**Calculated volume per atom, formation energy and maximum atomic spin moment of crystals of four elements**

Listed below are the volume per atom, formation energy and maximum atomic spin moment of 9 crystals of four elements, as calculated with PBE in VASP.

```
crystal             volume per atom (Å³)  formation energy (eV/atom)  max. spin moment of an atom (μB)
HfTi2NbO8 (P-4m2)                   10.6                       -2.93                               0.3
Ba2HfMnO6 (P4/mmm)                  13.5                       -2.76                               2.8
Ba2MnSnO6 (P-3m1)                   15.9                       -2.14                               2.8
BaMnSbF (P4/nmm)                    24.4                       -1.77                               3.8
NaLiFe4O6 (P-3m1)                   10.1                       -1.28                               3.8
Ta4MnZn3Al4 (Amm2)                  15.2                       -0.25                               2.1
FeCoNi9Pt (P4mm)                    11.4                       -0.05                               2.9
CrFe2BAs (Cmcm)                     11.5                       -0.01                               2.0
GaFe2Cu2Ag3 (Pmmm)                  14.7                        0.24                               2.7
```

The largest volume per atom in the table is found for BaMnSbF (24.4 Å³), and the smallest volume per atom for NaLiFe4O6 (10.1 Å³). For the crystals considered here, volume per atom and maximum atomic spin moment vary largely independently of each other. For the remaining crystals the mean volume per atom is 12.2 Å³, whereas for the 3 crystals that contain barium it is 17.9 Å³.